Density of states near the Fermi level and Fermi velocity of crystals that contain niobium

The table below lists the density of states near the Fermi level and Fermi velocity of 7 crystals that contain niobium, as calculated with LAK in VASP. The crystal structures had been relaxed with PBE before these calculations. The mean atomic mass in the table is not a result of the calculations but follows from the formula. It cannot be concluded from these calculations that all of the crystals listed can be made, since some exist only on paper.

| crystal | structure | DOS within 0.2 eV of the Fermi level (states/eV per atom) | mean atomic mass (u) | mean Fermi velocity (×10⁵ m/s) |
|---|---|---|---|---|
| LuTiNbAl | Pmm2 | 0.9 | 85.7 | 2.7 |
| LuZrNbAl | Pmm2 | 1.2 | 96.5 | 2.7 |
| HfNbN2 | P3m1 | 0.6 | 74.9 | 2.9 |
| LuNbTe2 | P-3m1 | 0.4 | 130.8 | 3.2 |
| NbBiTe2 | P-3m1 | 0.9 | 139.3 | 3.6 |
| TaNbN2 | P-6m2 | 0.2 | 75.5 | 4.2 |
| ZrNbCN | R3m | 0.3 | 52.5 | 6.7 |

The density of states near the Fermi level ranges from 0.2 states/eV per atom for TaNbN2 to 1.2 states/eV per atom for LuZrNbAl. Crystals with a higher density of states near the Fermi level mostly have a lower Fermi velocity.

This does not hold for NbBiTe2 and HfNbN2. The density of states near the Fermi level of NbBiTe2 is higher (0.9 states/eV per atom against 0.6 states/eV per atom), but its Fermi velocity is higher (3.6 ×10⁵ m/s against 2.9 ×10⁵ m/s). For the 3 crystals that contain nitrogen, the mean density of states near the Fermi level is 0.4 states/eV per atom. For the remaining crystals it is 0.8 states/eV per atom.